Calculated values of formation energy, density of states near the Fermi level, mean nearest-neighbour distance and density are tabulated for 11 crystals that contain antimony. The method is rVV10 and the unnamed program. Bear in mind that some of these crystals exist only on paper, and calculations like these cannot tell whether all of them can be made.

\begin{tabular}{lrrrr}
\hline
crystal & formation energy (eV/atom) & DOS within 0.2 eV of the Fermi level (states/eV per atom) & mean nearest-neighbour distance (Å) & density (g/cm³) \\
\hline
ZrPtSb2Br2 (Pm) & -0.63 & 0.4 & 2.700 & 7.01 \\
BiSbTe3 (C2/m) & -0.11 & 0.1 & 2.981 & 6.76 \\
GaInSbN (Cm) & 0.06 & 0.3 & 2.234 & 6.15 \\
AlInSbN (Cm) & -0.19 & 0.3 & 2.198 & 5.43 \\
InB2Sb3 (Fmm2) & 0.75 & 0.2 & 2.271 & 5.17 \\
FeSbSe2S2 (P-6m2) & -0.06 & 0.6 & 2.603 & 5.07 \\
SbBr3O (C2/m) & -0.80 & 0.2 & 2.469 & 4.88 \\
GaB3Sb2N2 (Pmm2) & 0.49 & 0.1 & 1.709 & 4.85 \\
AlBSb2 (C2/m) & 0.24 & 0.1 & 2.232 & 4.80 \\
Al3GaSbN3 (P3m1) & -0.96 & 0.1 & 2.039 & 4.35 \\
Al2B2SbN3 (P-6m2) & 1.99 & 0.5 & 2.199 & 3.40 \\
\hline
\end{tabular}

The density and the mean nearest-neighbour distance tend to rise together. GaInSbN and FeSbSe2S2 go against this: GaInSbN has the higher density (6.15 g/cm³ against 5.07 g/cm³), yet its mean nearest-neighbour distance is smaller (2.234 Å against 2.603 Å).